**Mercury-doped crystals, calculated distance to the site's neighbours and substitution energy**

The distance to the site's neighbours and substitution energy shown here for 14 mercury-doped crystals are calculated values. UPET was used, with PET-OMat-S as the method.

```
crystal    crystal structure                                                               defect  mean distance to neighbours (Å)  substitution energy (eV)
SiB3                    Imma                                           Hg-doped, cell of 64 atoms                           2.2620                     5.727
Al2GaInN4              P-42m                                           Hg-doped, cell of 32 atoms                           2.2852                     5.834
VGaC2                     Cm                                           Hg-doped, cell of 40 atoms                           2.3019                     2.629
Ca2In2O5                Ima2                                           Hg-doped, cell of 36 atoms                           2.3078                     3.465
Ga3InP4                  R3m   Hg-doped, +3% biaxial strain in the (0001) plane, cell of 32 atoms                           2.5457                     1.564
Al5Co2              P6_3/mmc                                           Hg-doped, cell of 28 atoms                           2.6926                     2.238
NaNO3                   R-3c                                           Hg-doped, cell of 40 atoms                           2.7168                     4.152
GaSb                     R3m  Hg-doped, −1.5% biaxial strain in the (111) plane, cell of 32 atoms                           2.7691                     0.743
Al2GaSb3                P3m1                                           Hg-doped, cell of 24 atoms                           2.7948                     0.842
In4Sb3As               P-43m                                           Hg-doped, cell of 32 atoms                           2.7998                     0.730
AlAgTe2                I-42d                                           Hg-doped, cell of 32 atoms                           2.8404                     1.060
CdTe                wurtzite                                           Hg-doped, cell of 36 atoms                           2.8796                     0.632
InTe                       –                                    Hg-doped, sheet, cell of 36 atoms                           2.8917                     0.677
Nb3In                  Pm-3n                                           Hg-doped, cell of 32 atoms                           2.9863                     0.540
```

Among the listed crystals, the distance to the site's neighbours is largest for Hg-doped Nb3In, at 2.9863 Å, and smallest for Hg-doped SiB3, at 2.2620 Å. When the crystals are compared by distance to the site's neighbours, those with the larger values are mostly found to have a lower substitution energy. This does not hold for every pair. Hg-doped NaNO3 has a larger distance to the site's neighbours than Hg-doped VGaC2 (2.7168 Å against 2.3019 Å), but a higher substitution energy (4.152 eV against 2.629 eV). The distance to the site's neighbours of Hg-doped Al2GaInN4, 2.2852 Å, is close to that of Hg-doped VGaC2, 2.3019 Å. The substitution energy, however, is 5.834 eV for Hg-doped Al2GaInN4 and 2.629 eV for Hg-doped VGaC2.

The defects are neutral, and their energies refer to atoms exchanged with the pure elements.